What follows is a table of 10 crystals of space group I4mm together with their maximum zone-centre phonon frequency without LO shift, Debye temperature, elastic constant C13 and volume per atom. The values are not measured but calculated, using MACE-MPA-0 as implemented in MACE.

| crystal | max. phonon at Γ, no LO shift (cm⁻¹) | elastic Debye temperature (K) | C13 (GPa) | volume per atom (Å³) |
|---|---|---|---|---|
| ZrTaCu | 157.1 | 219.91 | 112 | 17.64 |
| TaVWSi6 | 390.8 | 582.67 | 120 | 13.59 |
| Li6PbO5 | 599.1 | 477.17 | 43 | 10.43 |
| Zr2Ta3C2N3 | 544.5 | 462.79 | 171 | 11.54 |
| FeCoPt | 210.0 | 355.88 | 168 | 13.13 |
| TaNbVC3 | 705.9 | 678.37 | 142 | 10.70 |
| Pt4SiGe3 | 341.1 | 236.27 | 110 | 15.76 |
| Sr3HfSnO7 | 694.0 | 463.56 | 76 | 14.81 |
| BaSrIrO4 | 555.1 | 336.11 | 75 | 15.11 |
| HfTaNbN3 | 561.2 | 454.57 | 207 | 11.30 |

The highest maximum zone-centre phonon frequency without LO shift in the table belongs to TaNbVC3 and the lowest to ZrTaCu, the two values being 705.9 cm⁻¹ and 157.1 cm⁻¹. Comparing the Debye temperature with the maximum zone-centre phonon frequency without LO shift, one finds that the two mostly rise together, a higher Debye temperature going with a higher maximum zone-centre phonon frequency without LO shift in most of the table. A departure from this tendency is seen for TaVWSi6 and HfTaNbN3. Of the two, TaVWSi6 has the higher Debye temperature, 582.67 K compared with 454.57 K, whereas its maximum zone-centre phonon frequency without LO shift, 390.8 cm⁻¹, is lower than the 561.2 cm⁻¹ of HfTaNbN3. Averaged over the 3 crystals that contain oxygen, the maximum zone-centre phonon frequency without LO shift comes to 616.1 cm⁻¹, compared with 415.8 cm⁻¹ for the remainder.